Calculations with MS-PBEl in VASP give the mean nearest-neighbour distance, density and band gap of the 10 crystals that contain germanium listed here. The mean atomic mass follows from the formula alone and does not come from the calculations.

| crystal | mean nearest-neighbour distance (Å) | mean atomic mass (u) | density (g/cm³) | band gap (eV) |
|---|---|---|---|---|
| Cd4Ge3SnAs8 (C2) | 2.521 | 86.60 | 5.4 | 0.00 |
| Cd4GeSn3As8 (C2) | 2.588 | 92.36 | 5.5 | 0.00 |
| Si5Ge7 (Pm) | 2.400 | 54.07 | 4.1 | 0.75 |
| ZrNiGe (half-Heusler) | 2.534 | 74.18 | 7.4 | 0.71 |
| Ge3N4 (I-43d) | 1.850 | 39.13 | 5.7 | 2.07 |
| Hf6Ta2Si2GeC (C2) | 2.616 | 131.14 | 12.9 | 0.00 |
| Hf3TaSiGe (Aem2) | 2.692 | 136.19 | 12.6 | 0.00 |
| Si3Ge (R3m) | 2.372 | 39.22 | 3.1 | 0.89 |
| Cd2GeSnAs4 (I-4) | 2.537 | 89.48 | 5.5 | 0.00 |
| HfGe5N8 (I-4) | 1.861 | 46.69 | 6.4 | 1.62 |

Of the crystals listed, 3 contain cadmium. Their mean band gap is 0.00 eV, while that of the others is 0.86 eV. The band gap and the mean atomic mass broadly move in opposite directions: where the band gap is larger, the mean atomic mass is mostly lower. One counterexample is HfGe5N8, whose band gap of 1.62 eV is larger than that of Si3Ge (0.89 eV), although its mean atomic mass, 46.69 u, is higher than the 39.22 u of Si3Ge.